Calculated mean nearest-neighbour distance, formation energy and density for crystals of space group R-3m that contain nitrogen

Calculations with PBEsol in VASP 6.6.1 supplied the mean nearest-neighbour distance, formation energy and density for the 11 crystals of space group R-3m that contain nitrogen listed here. Mean atomic masses follow from the chemical formulas and are therefore not computed quantities.

```json
[
  {"crystal": "Al6InN7", "mean nearest-neighbour distance (Å)": 2.054, "formation energy (eV/atom)": -1.1159, "mean atomic mass (u)": 26.8, "density (g/cm³)": 5.0},
  {"crystal": "ZrV4N5", "mean nearest-neighbour distance (Å)": 2.063, "formation energy (eV/atom)": -1.2908, "mean atomic mass (u)": 36.5, "density (g/cm³)": 6.7},
  {"crystal": "Ti3Mo2N5", "mean nearest-neighbour distance (Å)": 2.102, "formation energy (eV/atom)": -1.3200, "mean atomic mass (u)": 40.6, "density (g/cm³)": 7.1},
  {"crystal": "Sc4Al3N7", "mean nearest-neighbour distance (Å)": 2.136, "formation energy (eV/atom)": -1.7193, "mean atomic mass (u)": 25.6, "density (g/cm³)": 4.3},
  {"crystal": "TiNb6N7", "mean nearest-neighbour distance (Å)": 2.171, "formation energy (eV/atom)": -1.3181, "mean atomic mass (u)": 50.2, "density (g/cm³)": 8.1},
  {"crystal": "Sc3AlN4", "mean nearest-neighbour distance (Å)": 2.176, "formation energy (eV/atom)": -1.8651, "mean atomic mass (u)": 27.2, "density (g/cm³)": 4.3},
  {"crystal": "Nb2NO", "mean nearest-neighbour distance (Å)": 2.180, "formation energy (eV/atom)": -1.4195, "mean atomic mass (u)": 54.0, "density (g/cm³)": 8.2},
  {"crystal": "YAlN2", "mean nearest-neighbour distance (Å)": 2.201, "formation energy (eV/atom)": -1.4161, "mean atomic mass (u)": 36.0, "density (g/cm³)": 5.3},
  {"crystal": "AlIn4N5", "mean nearest-neighbour distance (Å)": 2.252, "formation energy (eV/atom)": -0.0869, "mean atomic mass (u)": 55.6, "density (g/cm³)": 7.9},
  {"crystal": "ZrGeN2", "mean nearest-neighbour distance (Å)": 2.278, "formation energy (eV/atom)": -0.7092, "mean atomic mass (u)": 48.0, "density (g/cm³)": 6.3},
  {"crystal": "Ba2IN", "mean nearest-neighbour distance (Å)": 3.008, "formation energy (eV/atom)": -1.1613, "mean atomic mass (u)": 103.9, "density (g/cm³)": 5.6}
]
```

The largest mean nearest-neighbour distance in the table belongs to Ba2IN (3.008 Å), the smallest to Al6InN7 (2.054 Å). Crystals with a higher mean atomic mass tend, on the whole, to have a larger mean nearest-neighbour distance as well. The trend fails for Ti3Mo2N5 against Sc3AlN4: Ti3Mo2N5 leads in mean atomic mass (40.6 u against 27.2 u), but its mean nearest-neighbour distance is smaller (2.102 Å against 2.176 Å).